For 16 crystals of two elements, the net spin moments per atom were calculated with PBEsol using FLEUR MaX-R8.1, and the results are given below. Before these calculations, the structures were relaxed with a different method, LDA. The mean atomic mass in the table is not a calculated result but follows directly from the formula.

| crystal | structure | mean atomic mass (u) | net moment per atom (μB) |
|---|---|---|---|
| FeIr | R-3m | 124.0 | 0.0 |
| MnSe | I-4m2 | 67.0 | 0.0 |
| CrCl2 | Pnn2 | 41.0 | 0.0 |
| CoIr | R-3m | 125.6 | 0.0 |
| NiPt | R-3m | 126.9 | 0.5 |
| NiPt | WC type | 126.9 | 0.5 |
| Co2B | I4/mcm | 42.9 | 0.6 |
| TmZn | CsCl type | 117.2 | 0.6 |
| CoAg | WC type | 83.4 | 0.8 |
| CoPd | R-3m | 82.7 | 1.1 |
| ErCd | CsCl type | 139.8 | 1.2 |
| MnS | rock salt | 43.5 | 1.8 |
| EuGe2 | P6/mmm | 99.1 | 2.3 |
| Gd2O3 | P-3m1 | 72.5 | 2.8 |
| GdN | rock salt | 85.6 | 3.5 |
| BaGd | CsCl type | 147.3 | 3.9 |

Grouping the crystals shows that the 3 which contain gadolinium reach a mean net spin moment per atom of 3.4 μB, against 0.7 μB for the others. Comparing the mean atomic mass with the net spin moment per atom across the table reveals no clear pattern.